# Calculated density of states near the Fermi level, density and volume per atom of crystals of three elements

For 12 crystals of three elements, the density of states near the Fermi level, density and volume per atom given here were calculated with PBEsol, using Quantum ESPRESSO.

| crystal | structure | DOS within 0.2 eV of the Fermi level (states/eV per atom) | density (g/cm³) | volume per atom (Å³) |
|---|---|---|---|---|
| Ga3In2Sb5 | R3m | 0.036 | 5.6 | 30.9 |
| Hf3Ta2N5 | C2/m | 0.313 | 14.6 | 11.0 |
| TiPbSe3 | P4mm | 0.135 | 6.2 | 26.5 |
| Hg3Te2Se | P-3m1 | 0.508 | 10.1 | 25.7 |
| TaMn2Al | Heusler | 0.767 | 10.2 | 13.0 |
| Ta2W2Mo | Cm | 0.504 | 16.9 | 16.3 |
| Al2SbP3 | P3m1 | 0.291 | 3.2 | 23.3 |
| CoCuAg2 | P2/m | 0.915 | 10.1 | 14.0 |
| Mn3Zn4Mo | P4/mmm | 0.555 | 8.2 | 13.2 |
| Na6GeSe | P-6m2 | 0.277 | 2.3 | 26.5 |
| Au4IN | I-4m2 | 0.178 | 13.4 | 19.1 |
| NiCuO2 | P-4m2 | 0.612 | 6.3 | 10.1 |

As a rule, though with some exceptions, the crystals with the higher densities of states near the Fermi level have the smaller volumes per atom. CoCuAg2 goes against this trend. Its density of states near the Fermi level is higher than that of Hf3Ta2N5, 0.915 states/eV per atom against 0.313 states/eV per atom. Yet its volume per atom is larger, 14.0 Å³ against 11.0 Å³.

Likewise, Hg3Te2Se has a higher density of states near the Fermi level than Au4IN (0.508 states/eV per atom and 0.178 states/eV per atom), and yet the volume per atom of Hg3Te2Se, 25.7 Å³, is larger than that of Au4IN, 19.1 Å³. A similar density of states near the Fermi level does not mean a similar volume per atom here: Hg3Te2Se and Ta2W2Mo have densities of states near the Fermi level of 0.508 states/eV per atom and 0.504 states/eV per atom, but volumes per atom of 25.7 Å³ and 16.3 Å³.